Here we collect the density and lattice parameter a of 13 crystals with the cubic perovskite structure that contain oxygen. The values come from calculations with PET-OMat-S, run in UPET. The mean atomic mass is set by the formula of each crystal. The calculations do not affect it.

```
crystal  density (g/cm³)  mean atomic mass (u)  a (Å)
LaLuO3             7.985                    72   4.22
SmNiO3             7.814                    51   3.79
LaCoO3             7.212                    49   3.84
LaTiO3             6.285                    47   3.96
LaScO3             5.684                    46   4.08
YTiO3              5.194                    37   3.89
MgZrO3             3.923                    33   4.11
LiNbO3             3.871                    30   3.99
CaCoO3             4.528                    29   3.78
CaMnO3             4.336                    29   3.80
ScTiO3             4.099                    28   3.85
CaVO3              4.044                    28   3.85
MgCoO3             4.338                    26   3.69
```

In most cases, a higher density comes with a higher mean atomic mass. An exception is MgCoO3. Its density of 4.338 g/cm³ is higher than the 3.871 g/cm³ of LiNbO3. Its mean atomic mass of 26 u is lower than the 30 u of LiNbO3. The atoms of LiNbO3 are heavier than those of MgCoO3. They also take up more room, 12.7 Å³ per atom against 10.0 Å³. This is why LiNbO3 is still the less dense crystal. CaCoO3 likewise goes against the tendency when set beside MgZrO3. Its density of 4.528 g/cm³ exceeds the 3.923 g/cm³ of MgZrO3. However, the mean atomic mass of CaCoO3 is lower: 29 u, against 33 u for MgZrO3. MgZrO3 is less dense than CaCoO3, although its atoms are heavier. The reason is that they take up more room: 13.8 Å³ per atom against 10.8 Å³.